# Table of volume per atom and density for crystals that contain indium

This table covers 7 crystals that contain indium. Its columns give the volume per atom and density. The numbers come from SevenNet-0 calculations run in SevenNet 0.13.0. One column is different from the others. The mean atomic mass comes from the formula, not from the calculations.

| crystal | structure | volume per atom (Å³) | density (g/cm³) | mean atomic mass (u) |
|---|---|---|---|---|
| InAgSi2O6 | I-42m | 9.4 | 6.6 | 37.49 |
| Li2VInO4 | P2/m | 10.5 | 4.8 | 30.45 |
| Al2InAsN4 | P-42m | 12.9 | 4.8 | 37.47 |
| AlGaIn2N4 | I-42m | 13.5 | 5.9 | 47.80 |
| In2AgN | P4/mmm | 24.3 | 6.0 | 87.88 |
| InAuBi | P4/nmm | 27.5 | 10.5 | 173.59 |
| InBi | zinc blende | 40.2 | 6.7 | 161.90 |

There is a tendency in the table. Crystals with a higher mean atomic mass generally show a higher density. It holds for most crystals, but not necessarily for all. Here is one exception. The mean atomic mass of AlGaIn2N4 is 47.80 u, and that of InAgSi2O6 is 37.49 u. So AlGaIn2N4 has the higher mean atomic mass. But the density of AlGaIn2N4 is lower: 5.9 g/cm³, compared with 6.6 g/cm³ for InAgSi2O6. The volume per atom of AlGaIn2N4 is 13.5 Å³. For InAgSi2O6, it is 9.4 Å³. This difference makes AlGaIn2N4 the less dense crystal. It does so even though the atoms of AlGaIn2N4 are heavier. Density is simply mean atomic mass divided by volume per atom.